For 7 sheets that contain vanadium, the density of states near the Fermi level and net spin moment per atom were calculated with LDA, using Quantum ESPRESSO. The table collects the results. The structures used here come from an earlier relaxation with PBE+D3(BJ).

```
crystal          form  DOS within 0.2 eV of the Fermi level (states/eV per atom)  net moment per atom (μB)
VClO     single layer                                                        0.9                     0.667
TaVTe4   single layer                                                        0.7                     0.177
VTeSe        3 layers                                                        0.8                     0.142
V2CO2        3 layers                                                        0.8                     0.114
VAsBr        2 layers                                                        1.0                     0.030
VSe2         2 layers                                                        0.8                     0.000
VS2      single layer                                                        0.8                     0.000
```

Sorting by net spin moment per atom leaves the density of states near the Fermi level without a recognisable pattern.